This table holds calculated maximum shift of a host atom, density of states near the Fermi level, defect formation energy and outward shift of the neighbours for 8 point defects in crystals that contain lead. The calculations used r2SCAN and were run in VASP.

\begin{tabular}{lrrrrrr}
\hline
crystal & crystal structure & defect & max. shift of a host atom (Å) & DOS within 0.4 eV of the Fermi level (states/eV per atom) & defect formation energy (eV) & mean outward shift of neighbours (Å) \\
\hline
NbPbO3 & cubic perovskite & Pb vacancy, cell of 39 atoms & 0.1 & 0.316 & -1.944 & 0.06 \\
Nb3Pb & Pm-3n & Pb vacancy, cell of 31 atoms & 0.1 & 1.121 & 3.752 & -0.07 \\
Li3Pb & Fm-3m & Pb vacancy, cell of 31 atoms & 0.2 & 0.311 & 1.607 & 0.06 \\
Rh3Pb2Se2 & R-3m & Rh-on-Pb antisite (6-fold site), cell of 28 atoms & 0.3 & 0.466 & 2.245 & 0.20 \\
ZnPd6Pb & P4/mmm & Pd-on-Pb antisite, cell of 32 atoms & 0.1 & 0.846 & 1.026 & -0.05 \\
Na2Li4HgPb & P4/mmm & Na-on-Pb antisite, cell of 32 atoms & 0.2 & 0.368 & 1.767 & 0.23 \\
Mg4PbAs2P2 & P4/mmm & Pb vacancy, cell of 35 atoms & 0.3 & 0.510 & 2.475 & 0.15 \\
YAuPb & half-Heusler & Au-on-Y antisite, cell of 24 atoms & 0.0 & 0.270 & 3.770 & -0.03 \\
\hline
\end{tabular}

In this set, the Na-on-Pb antisite in Na2Li4HgPb has the largest outward shift of the neighbours and the Pb vacancy in Nb3Pb the smallest outward shift of the neighbours, with values of 0.23 Å and -0.07 Å. The outward shift of the neighbours and the maximum shift of a host atom tend to move together in this set: crystals with a larger outward shift of the neighbours usually have a larger maximum shift of a host atom. The tendency does not hold for the Na-on-Pb antisite in Na2Li4HgPb and the Pb vacancy in Mg4PbAs2P2. With 0.23 Å against 0.15 Å, the Na-on-Pb antisite in Na2Li4HgPb has the larger outward shift of the neighbours, but its maximum shift of a host atom, 0.2 Å, is smaller than that of the Pb vacancy in Mg4PbAs2P2, 0.3 Å. Defect energies are for atoms exchanged with the pure elements, and the defects are neutral.